We calculated the formation energy and band gap of 7 crystals that contain oxygen with r2SCAN, using GPAW, and collect the values below. Mean atomic masses are taken from the formulas and do not depend on the calculations.

| crystal | structure | mean atomic mass (u) | formation energy (eV/atom) | band gap (eV) |
|---|---|---|---|---|
| Ba3Ta2PbO9 | P6_3/mmc | 75.01 | -2.9334 | 3.347 |
| Ti2SiGeO8 | C2/m | 27.04 | -2.7642 | 1.592 |
| SrIr2PbO6 | P-6m2 | 77.53 | -1.2710 | 0.000 |
| Ba2LaTaCu2O8 | P4/mmm | 60.69 | -2.6170 | 0.000 |
| HfSiSn2O8 | Pmmm | 47.67 | -2.4152 | 2.413 |
| NaLaHf2O6 | P4/mmm | 61.49 | -3.4857 | 4.123 |
| SrHf2SnO6 | P4/mmm | 65.93 | -3.0671 | 3.457 |

In most pairs of crystals, the one with the larger band gap has the lower formation energy. HfSiSn2O8 and Ti2SiGeO8 go against this tendency. HfSiSn2O8 has the larger band gap (2.413 eV against 1.592 eV), yet its formation energy, -2.4152 eV/atom, is higher than that of Ti2SiGeO8, -2.7642 eV/atom. The 3 crystals that contain hafnium have a mean band gap of 3.331 eV, the others one of 1.235 eV. It remains open from these calculations whether all of the crystals can be made, since some exist only on paper.